The table below gives the calculated Fermi velocity and density of states near the Fermi level of 6 crystals that contain niobium, obtained with PBEsol in GPAW. Relaxation of the structures had been done with PBE+D3(BJ) ahead of these runs. The mean atomic mass is not a calculated result but follows from the formula.

```
crystal  structure  mean atomic mass (u)  mean Fermi velocity (×10⁵ m/s)  DOS within 0.2 eV of the Fermi level (states/eV per atom)
NbBiI         P3m1                   143                             2.6                                                       1.10
NbSbI         P3m1                   114                             3.4                                                       0.88
NbSe2          R3m                    84                             2.6                                                       0.86
NbPI          P3m1                    84                             3.0                                                       1.02
NbS2           R3m                    52                             2.6                                                       0.85
NbS2     CdI2 type                    52                             4.8                                                       0.55
```

On the whole, the density of states near the Fermi level is higher where the mean atomic mass is higher. The tendency does not hold for NbSbI against NbPI: the mean atomic mass is higher for NbSbI (114 u against 84 u), whereas its density of states near the Fermi level is lower (0.88 states/eV per atom against 1.02 states/eV per atom). The 3 crystals that contain iodine have a mean density of states near the Fermi level of 1.00 states/eV per atom, against 0.75 states/eV per atom for the rest.